The following table gives calculated values of elastic constant C11, Debye temperature and Young's modulus for 14 crystals of space group R3m. All values were obtained with MACE-MPA-0 in MACE 0.3.16.

```
crystal       C11 (GPa)  elastic Debye temperature (K)  Young's modulus (GPa)
Hg4Te2SeS         62.24                          145.9                  38.45
YTaNi2Sn2        191.99                          306.2                 140.96
TaCoSi2Ge2       181.21                          355.9                 147.84
GdTlTeSe          56.84                          163.3                  44.81
Co2Ni2RuSi10     232.13                          417.8                 122.20
InFeNiO4         192.73                          431.1                 134.25
NbGaC2           184.64                          348.7                  94.99
NaScPBr           77.53                          293.6                  51.07
HfTiC            296.29                          359.5                 164.29
CdSnTeS           57.08                          124.8                  20.66
TiV2Si2C5        327.79                          659.0                 202.62
Al4InSb5          83.77                          239.5                  59.20
Ga7As3P4         133.80                          351.6                 101.53
LaScCO           182.89                          439.3                 157.89
```

The Young's modulus and the Debye temperature rise together in most cases, though not in every pair of crystals. YTaNi2Sn2 departs from this trend. Its Young's modulus is higher than that of Co2Ni2RuSi10 (140.96 GPa against 122.20 GPa), yet its Debye temperature is lower (306.2 K against 417.8 K). Within this set, the highest Young's modulus belongs to TiV2Si2C5 (202.62 GPa), while the lowest Young's modulus is found for CdSnTeS (20.66 GPa).